# Distance to the site's neighbours, change in volume per atom and substitution energy for a set of point defects in crystals that contain gallium

In this exercise we work with 15 point defects in crystals that contain gallium, whose distance to the site's neighbours, change in volume per atom and substitution energy were computed at the LDA level in VASP.

\begin{tabular}{lrrrrr}
\hline
crystal & crystal structure & defect & mean distance to neighbours (Å) & change in volume (\%) & substitution energy (eV) \\
\hline
AlGaPN & P3m1 & As-doped, −1\% biaxial strain in the (0001) plane, cell of 32 atoms & 2.31 & 0.41 & 0.695 \\
GaAs & wurtzite & C-doped, cell of 36 atoms & 2.01 & -3.46 & 2.431 \\
AlGaIn4As6 & P3m1 & Si-doped, cell of 36 atoms & 2.39 & -0.91 & 0.765 \\
GaIn2N3 & P3m1 & Pb-doped, cell of 36 atoms & 2.28 & 2.70 & 2.446 \\
GaAlP2 & Cm & Ge-doped, cell of 32 atoms & 2.36 & 0.06 & 1.462 \\
Ga2InSbAs2 & P3m1 & Bi-doped, cell of 24 atoms & 2.65 & 0.91 & 0.472 \\
Ga3InO6 & R3 & Si-doped, cell of 40 atoms & 1.84 & 0.04 & -0.438 \\
GaInO3 & P6\_3/mmc & Si-doped, cell of 30 atoms & 1.85 & -2.72 & -1.153 \\
GaN & Cmc2\_1 & Al-doped, +1.2\% biaxial strain in the (11-20) plane, cell of 32 atoms & 1.90 & -0.27 & -1.798 \\
Al4Ga2As5P & P3m1 & Ge-doped, cell of 36 atoms & 2.42 & 0.16 & 1.766 \\
GaInSbAs & P3m1 & P-doped, cell of 36 atoms & 2.49 & -0.58 & 0.130 \\
GaIn3N4 & Pm & Mg-doped, cell of 32 atoms & 2.09 & 0.78 & 0.655 \\
Ga3AsPN & P3m1 & Ge-doped, cell of 24 atoms & 2.35 & 0.73 & 1.460 \\
Mg2AlGa3O8 & Imm2 & Ge-doped, cell of 28 atoms & 2.01 & 1.63 & 2.473 \\
BaMg14Ga & Amm2 & Li-doped, cell of 32 atoms & 3.15 & -0.52 & -0.163 \\
\hline
\end{tabular}

If the crystals are sorted by distance to the site's neighbours, the substitution energy column does not follow in any clear way. Defect energies are given for neutral defects, with atoms exchanged with the pure elements.